**Net spin moment per atom and density of states near the Fermi level of crystals that contain copper**

We calculated the net spin moment per atom and density of states near the Fermi level of 6 crystals that contain copper with PBEsol, using Quantum ESPRESSO. The results are listed below.

| crystal | net moment per atom (μB) | DOS within 0.2 eV of the Fermi level (states/eV per atom) |
|---|---|---|
| Li2CoCuO4 (I-4m2) | 0.15 | 0.60 |
| Ni2Cu2Ir (I4/mmm) | 0.24 | 1.41 |
| CoCu2Ag (R3m) | 0.43 | 0.73 |
| CoNiCuRu (F-43m) | 0.97 | 1.31 |
| Co4NiCu2Ir (P2/m) | 0.97 | 1.16 |
| Fe2NiCu (R-3m) | 1.41 | 0.79 |

Sorting the rows by net spin moment per atom leaves the density of states near the Fermi level without any recognisable pattern. The net spin moment per atom is largest for Fe2NiCu, at 1.41 μB, and smallest for Li2CoCuO4, at 0.15 μB.